**Volume per atom, maximum atomic spin moment and formation energy, computed for crystals of space group Fm-3m**

For 10 crystals of space group Fm-3m, this entry gives volume per atom, maximum atomic spin moment and formation energy as obtained from PBE+U calculations in VASP. Only the formula is needed for the mean atomic mass, which is therefore not a result of the calculations.

| crystal | volume per atom (Å³) | max. spin moment of an atom (μB) | formation energy (eV/atom) | mean atomic mass (u) |
|---|---|---|---|---|
| V3SnO4F6 | 10.1 | 1.2 | -2.52 | 32 |
| K2MnInF6 | 17.2 | 4.6 | -2.81 | 36 |
| Mn6CdO8 | 15.1 | 4.3 | -1.68 | 38 |
| Rb2MnAgF6 | 16.7 | 4.2 | -2.62 | 45 |
| K2NiHgF6 | 16.2 | 1.8 | -2.44 | 45 |
| Sr2LuVO6 | 13.3 | 0.0 | -3.23 | 50 |
| Sr2TaNiO6 | 12.7 | 1.6 | -2.83 | 51 |
| Ba2NiMoO6 | 13.4 | 1.8 | -2.52 | 53 |
| NaCrTl2F6 | 16.0 | 2.9 | -2.71 | 60 |
| Eu3Ag8Pd12P6 | 17.7 | 6.7 | -0.35 | 96 |

Crystals with a larger maximum atomic spin moment tend to have a larger volume per atom as well. Against the trend, Mn6CdO8 combines a larger maximum atomic spin moment than K2NiHgF6 (4.3 μB versus 1.8 μB) with a smaller volume per atom (15.1 Å³ versus 16.2 Å³). Between V3SnO4F6, at 10.1 Å³, and Eu3Ag8Pd12P6, at 17.7 Å³, lie all other volumes per atom of the table. A mean volume per atom of 12.9 Å³ holds for the 5 crystals that contain oxygen. For the remaining crystals it is 16.8 Å³.